Computed band gaps of crystals that contain lithium

We calculated the band gaps of 12 crystals that contain lithium with revTPSS, using VASP, and the results are collected in the table. Before these calculations, the structures had been relaxed with a different method, PBEsol. Unlike the other columns, the mean atomic mass needs no calculation beyond the chemical formula.

| crystal | structure | band gap (eV) | mean atomic mass (u) |
|---|---|---|---|
| LiNbF6 | R-3 | 5.61 | 26.73 |
| LiNbO3 | R3c | 3.52 | 29.57 |
| LiNbBr6 | R-3 | 1.30 | 72.41 |
| Li2BiPO6 | R3 | 1.62 | 34.98 |
| LiTaO3 | R-3 | 4.54 | 47.18 |
| LiInSe2 | R-3m | 0.98 | 69.93 |
| Li2TaVO6 | R3 | 2.51 | 34.18 |
| CsLiBi2O6 | R32 | 0.00 | 65.38 |
| LiZn3 | P6_3/mmc | 0.00 | 50.77 |
| LiNbCl6 | R-3 | 2.21 | 39.07 |
| LiIn2Pd | Heusler | 0.00 | 85.75 |
| Cs2LiAsBr6 | P4/mmm | 0.00 | 82.71 |

Consider the series LiNbF6 5.61 eV, LiNbCl6 2.21 eV, LiNbBr6 1.30 eV. Only one element changes, moving down its group, and each step brings a smaller value of the band gap. There is an inverse tendency here: a higher mean atomic mass usually comes with a smaller band gap.

One exception is LiNbBr6 compared with LiZn3. Although the mean atomic mass of LiNbBr6 is higher, at 72.41 u against 50.77 u, its band gap of 1.30 eV is larger than the 0.00 eV of LiZn3. Grouping by whether they contain niobium, we find a mean band gap of 3.16 eV for the 4 that do and 1.21 eV for those that do not.